Density, bulk modulus and minimum optical phonon frequency for a set of crystals that contain hafnium

Here are the density, bulk modulus and minimum optical phonon frequency for 9 crystals that contain hafnium. All values were calculated with PET-OMAD-S, using UPET 0.3.1.

| crystal | structure | density (g/cm³) | bulk modulus (GPa) | min. optical phonon at Γ (cm⁻¹) |
|---|---|---|---|---|
| HfNb3Si4 | Pm | 7.6 | 166 | 126.9 |
| Hf2TiWSi8 | C222 | 7.7 | 153 | 125.1 |
| HfTi2N3 | Immm | 8.7 | 255 | 166.5 |
| Zr2Hf2TiN5 | I4mm | 9.8 | 247 | 94.0 |
| Hf2AlC | R-3m | 10.1 | 123 | 128.9 |
| Hf4Si3Ge | Cmmm | 10.3 | 125 | 89.0 |
| Hf2TiN3 | I4/mmm | 11.5 | 263 | 121.8 |
| HfTaWC3 | P3m1 | 14.5 | 298 | 99.0 |
| ZrHfTa2W2 | Pmma | 14.7 | 174 | 83.0 |

On the whole, the minimum optical phonon frequency tends to be lower where the density is higher. Compare HfTi2N3 and HfNb3Si4: the density is higher for HfTi2N3 (8.7 g/cm³, against 7.6 g/cm³), but the minimum optical phonon frequency is higher (166.5 cm⁻¹, against 126.9 cm⁻¹). The minimum optical phonon frequency ranges from 83.0 cm⁻¹ for ZrHfTa2W2 to 166.5 cm⁻¹ for HfTi2N3.